For 7 crystals of space group I4/mmm that contain iodine, the maximum zone-centre phonon frequency without LO shift, minimum optical phonon frequency and mean nearest-neighbour distance given here were computed at the PBEsol level using VASP.

| crystal | max. phonon at Γ, no LO shift (cm⁻¹) | min. optical phonon at Γ (cm⁻¹) | mean nearest-neighbour distance (Å) |
|---|---|---|---|
| Li4I2O | 568.1 | 64.1 | 2.205 |
| Ag4I2O | 432.4 | -40.4 | 2.439 |
| Cs2PdI6 | 211.2 | 13.4 | 2.970 |
| CsAuI3 | 190.2 | 25.5 | 2.941 |
| RbI3 | 130.6 | -40.6 | 3.350 |
| Cs3Rb2I3Br2 | 87.0 | 12.0 | 3.591 |
| Cs2RbI3 | 70.1 | 19.8 | 3.723 |

- The mean nearest-neighbour distances and maximum zone-centre phonon frequencies without LO shift broadly run against each other: where the mean nearest-neighbour distance is larger, the maximum zone-centre phonon frequency without LO shift is mostly lower.
- A case that does not fit is the comparison of Cs2PdI6 (mean nearest-neighbour distance 2.970 Å, maximum zone-centre phonon frequency without LO shift 211.2 cm⁻¹) with CsAuI3 (mean nearest-neighbour distance 2.941 Å, maximum zone-centre phonon frequency without LO shift 190.2 cm⁻¹), where the larger mean nearest-neighbour distance is accompanied by a higher maximum zone-centre phonon frequency without LO shift.
- Among the crystals listed, Cs2RbI3 has the largest mean nearest-neighbour distance, at 3.723 Å, while Li4I2O has the smallest, at 2.205 Å.

Where the table shows a negative phonon frequency, the frequency is in fact imaginary, which signals that the structure is not stable in this form.